Results for films that contain zinc: electron affinity, minimum direct gap and ionisation energy

For 6 films that contain zinc, the electron affinity, minimum direct gap and ionisation energy were calculated in GPAW 26.7.0 at the PBE level and are listed in the table.

| crystal | crystal structure | film | electron affinity (eV) | minimum direct gap (eV) | ionisation energy (eV) |
|---|---|---|---|---|---|
| ZnAs(001) | Pbca | 3.8 Å | 3.6 | 1.399 | 4.66 |
| MgZn2O3(110) | – | 10 Å, Mg at the surface | 3.8 | 1.418 | 5.20 |
| ZnCd4Te5(100) | Imm2 | 9.2 Å | 3.9 | 1.430 | 5.31 |
| CaMg2ZnO4(001) | – | 9 Å, Ca at the surface | 1.4 | 1.992 | 2.59 |
| ZnS(10-10) | wurtzite | 16.7 Å | 3.9 | 2.144 | 6.03 |
| Zn3Be3Se2S4(010) | Cm | 5.6 Å | 3.9 | 2.349 | 6.21 |

Sorting by electron affinity roughly sorts by ionisation energy too: a larger electron affinity mostly goes with a higher ionisation energy.